The formation energy, density and volume per atom shown below for 18 crystals that contain tin were calculated with PBEsol, with every run done in VASP.

```
crystal      structure  formation energy (eV/atom)  density (g/cm³)  volume per atom (Å³)
SnPb3Se4           R3m                      -0.507             7.81                28.068
Sr3HfSn2O9      P4/mmm                      -2.702             6.73                13.532
In2Ag9Sn          P2/m                      -0.048            10.22                17.868
Si5GeSn2C2          Cm                       0.246             4.31                18.275
Sr2NbSnO6         P4/m                      -2.612             5.95                13.473
Ag12SnSb3         Fmm2                      -0.004             9.98                18.500
ZrHfPd2Sn2       P-4m2                      -0.805             9.59                20.774
HgSn2Te2Se        P3m1                      -0.234             7.62                28.035
Sc9In2SnB3       P-3m1                      -0.492             4.39                19.786
MgSnO2          Pmn2_1                      -1.817             4.98                14.579
Sn2SeS          P4/mmm                      -0.437             5.77                25.076
Ge3SnTe2Se2       Pmmm                      -0.172             6.23                24.977
SnS2            I4/mcm                      -0.257             4.67                21.674
Zn2AgSn          F-43m                       0.170             8.08                18.356
AgAu2Sn            R3m                      -0.052            13.85                18.604
Ba2SnS3          P-3m1                      -1.542             4.65                29.155
Si5SnPbC5         P3m1                       0.190             5.26                13.853
ScTaSn2         Pmn2_1                      -0.147             9.08                21.180
```

The formation energy ranges from -2.702 eV/atom for Sr3HfSn2O9 to 0.246 eV/atom for Si5GeSn2C2. We see no consistent pattern linking formation energy to density among these crystals. Among the crystals that contain oxygen, 3 in number, the mean formation energy is -2.377 eV/atom, against -0.273 eV/atom among the others.